Status of the maximum atomic spin moment and maximum gap near the Fermi level calculations for point defects in crystals that contain oxygen

I have now computed maximum atomic spin moment and maximum gap near the Fermi level for 7 point defects in crystals that contain oxygen with HSE06, running VASP, and the results are collected in the following table. All structures were relaxed beforehand with PBEsol, and I kept them fixed for the calculations reported here.

| crystal | crystal structure | defect | max. spin moment of an atom (μB) | max. gap near the Fermi level (eV) |
|---|---|---|---|---|
| MnH2O2 | – | Mn vacancy, sheet, cell of 34 atoms | 4.596 | 2.16 |
| MnGeO3 | R-3 | In-doped, cell of 40 atoms | 4.551 | 2.41 |
| MnCr2O4 | spinel | Bi-doped, cell of 28 atoms | 4.452 | 2.53 |
| Y2O3 | C2/m | Ta-doped, cell of 45 atoms | 1.071 | 4.25 |
| Mg2ZnO3 | Immm | Zn vacancy, +1.5% biaxial strain in the (001) plane, cell of 29 atoms | 0.294 | 4.29 |
| ScGa2InO6 | R3 | 25% Zn | 0.132 | 3.96 |
| Ba2TaBiO6 | R-3 | K-doped, cell of 30 atoms | 0.087 | 3.14 |

I see a general tendency for a larger maximum gap near the Fermi level to go with a smaller maximum atomic spin moment. The trend does not hold for Ta-doped Y2O3 and K-doped Ba2TaBiO6. Although the maximum gap near the Fermi level of Ta-doped Y2O3 is larger (4.25 eV compared with 3.14 eV), its maximum atomic spin moment of 1.071 μB is larger than the 0.087 μB of K-doped Ba2TaBiO6. I find the largest maximum atomic spin moment for the Mn vacancy in MnH2O2, at 4.596 μB, and the smallest maximum atomic spin moment for K-doped Ba2TaBiO6, at 0.087 μB.